On the formation energy and shear modulus of crystals that contain barium

We calculated the formation energy and shear modulus of 10 crystals that contain barium with PET-OMat-S in UPET. The table reports the results.

| crystal | structure | formation energy (eV/atom) | shear modulus (GPa) |
|---|---|---|---|
| Ba2HfTe4 | I4/mmm | -1.28 | 15 |
| Ba2CeWS6 | P4/mmm | -1.37 | 27 |
| Ba2AgAuP2 | P-6m2 | -0.81 | 31 |
| Ba3Cu2As4 | C2/m | -0.71 | 24 |
| BaGa4Au3 | P4/mmm | -0.47 | 18 |
| BaB6 | Pm-3m | -0.40 | 126 |
| Ba2EuSi6 | P-3m1 | -0.39 | 30 |
| Ba3SrPb4 | Cm | -0.58 | 12 |
| Ba2Sr2TeSe3 | P4/mmm | -1.94 | 22 |
| Ba2TaAlSe6 | P4/mmm | -1.16 | 30 |

Of all crystals in the table, Ba2EuSi6 has the highest formation energy, at -0.39 eV/atom. The lowest formation energy belongs to Ba2Sr2TeSe3, at -1.94 eV/atom. The formation energy does not follow the shear modulus in any evident way.